# Calculated energy above the bulk and band gap of sheets that contain antimony

The table below lists the energy above the bulk and band gap of 9 sheets that contain antimony. I calculated all values with LDA in CP2K 2026.2.

| crystal | form | energy above the bulk (J/m²) | band gap (eV) |
|---|---|---|---|
| BiSbTe2S | single layer | 0.392 | 0.849 |
| Bi2Sb2Te5Se | single layer | 0.300 | 0.767 |
| CuSbPCl | single layer | 0.385 | 0.695 |
| ScGeSbTe4 | single layer | 0.246 | 0.348 |
| Sb2As2Te3Se3 | 2 layers | 0.408 | 0.191 |
| GaSbTe3 | 3 layers | 0.339 | 0.000 |
| InSbTe3 | 2 layers | 0.315 | 0.000 |
| Ni2SbTe2 | 2 layers | 0.438 | 0.000 |
| ScSbTe2Se | 3 layers | 0.364 | 0.000 |

I find no clear connection between band gap and energy above the bulk among these crystals.